## Distance to the site's neighbours and change in volume per atom, point defects in crystals that contain selenium

Calculated distance to the site's neighbours and change in volume per atom for 13 point defects in crystals that contain selenium. Method PET-OMAD-S+D3(BJ), program UPET 0.3.1.

```
crystal      crystal structure                                                                defect  mean distance to neighbours (Å)  change in volume (%)
Zn2SeS                     R3m                                            Mg-doped, cell of 28 atoms                            2.450                 1.139
WMoTe2Se2                 P3m1                                            Sb-doped, cell of 24 atoms                            2.713                 0.958
Ga2In2TeSe3                 Cm     Br-doped, +1% biaxial strain in the (100) plane, cell of 32 atoms                            2.788                 0.529
WSe2                    Pmn2_1                                                              6.25% Sb                            2.786                 0.489
Hg2TeSe                    R3m                                            In-doped, cell of 28 atoms                            2.676                 0.346
Mo2TeSe3                  P3m1  Sb-doped, −1.5% biaxial strain in the (0001) plane, cell of 54 atoms                            2.721                 0.245
Mo4Se5S3                  P3m1                                                               11.1% P                            2.432                -0.177
Ga2TeSe                 P6_3mc                    12.5% Sb, +0.8% biaxial strain in the (0001) plane                            2.586                -0.281
Sb2Te2Se                  C2/m                                            Bi-doped, cell of 30 atoms                            3.077                -0.319
WMoSe2S2                  P3m1                                             N-doped, cell of 36 atoms                            2.003                -0.814
BiSbTe2Se                  R3m                                            Zn-doped, cell of 35 atoms                            2.783                -1.637
BiSbTeSe2                 P2/m                                                               12.5% P                            2.687                -2.127
Sb4Te5Se                    Pm                                                                 10% P                            2.883                -3.488
```

The table gives no clear link between change in volume per atom and distance to the site's neighbours. The largest change in volume per atom belongs to Mg-doped Zn2SeS (1.139 %) and the smallest to Sb4Te5Se with 10% P (-3.488 %).